For 20 crystals that contain zinc, the table gives the elastic constant C12, elastic constant C11 and mean nearest-neighbour distance as calculated with PET-MAD-S 1.6 in UPET.

```
crystal,structure,C12 (GPa),C11 (GPa),mean nearest-neighbour distance (Å)
LiZnC12,P6/mmm,107.11,533.4,1.6676
Zn2C,P4_2/mnm,130.39,169.7,2.0328
ZnHg2N2,I4/mmm,82.52,160.8,2.0819
Y3ZnN,Pm-3m,39.58,151.5,2.5812
ScZn2Se3F,P-6m2,85.75,143.0,2.5096
Zn7Se3S4,R3m,46.34,119.2,2.3634
Zn5TeSe2S2,R3m,44.86,104.1,2.4020
ZnCdSi2As4,I-4,49.16,103.1,2.4110
ZnPtSn2,P-3m1,62.94,100.0,2.6675
TiZnCu2S4,I-42m,78.59,100.0,2.2965
Mg3Zn3Se2S4,P3m1,46.91,96.2,2.4045
MgZn2CdS4,P3m1,50.34,95.8,2.3761
Zr2ZnPd,Heusler,126.59,94.4,2.8842
Zn4CdTeSe4,R3m,34.83,88.7,2.4960
Zn3CdAu4,R-3m,82.34,82.8,2.7691
Zn2HgTe2S,P3m1,32.82,75.0,2.5762
Zn2In3Ag3,P-6m2,51.67,68.0,2.8362
Mg2Zn3CdTe6,P3m1,27.33,67.5,2.6951
ZnPbSeS,R3m,31.17,64.3,2.5209
LiZn,CsCl type,37.23,34.0,2.6486
```

Crystals with a larger mean nearest-neighbour distance mostly have a lower elastic constant C11. Y3ZnN goes against this: its mean nearest-neighbour distance is larger than that of MgZn2CdS4 (2.5812 Å against 2.3761 Å), yet its elastic constant C11 is higher (151.5 GPa against 95.8 GPa).

Calculations like these leave open whether all the crystals can be made. Some of them exist only on paper.